### Computed lattice parameter a, density and Fermi velocity for crystals of space group P2/m that contain platinum

Calculations with PBEsol in GPAW 26.7.0 give the lattice parameter a, density and Fermi velocity of 8 crystals of space group P2/m that contain platinum, collected in the table.

| crystal | a (Å) | density (g/cm³) | mean Fermi velocity (×10⁵ m/s) |
|---|---|---|---|
| Al2CuPt | 4.42 | 9.3 | 7.436 |
| MnFeNiPt | 4.41 | 12.4 | 2.534 |
| FeCo2Pt | 4.41 | 12.6 | 2.977 |
| Cu2AgPt | 4.50 | 12.9 | 7.309 |
| FeNiPdPt | 4.51 | 13.2 | 2.968 |
| FeNiPt2 | 4.53 | 15.7 | 3.455 |
| CoCuPt2 | 4.54 | 16.0 | 2.906 |
| FeNiPtIr | 4.48 | 16.0 | 3.402 |

In most cases, the density is higher where the lattice parameter a is larger. The trend does not hold for FeNiPdPt and FeNiPtIr. Although the lattice parameter a of FeNiPdPt is larger (4.51 Å versus 4.48 Å), its density, 13.2 g/cm³, is lower than that of FeNiPtIr, 16.0 g/cm³.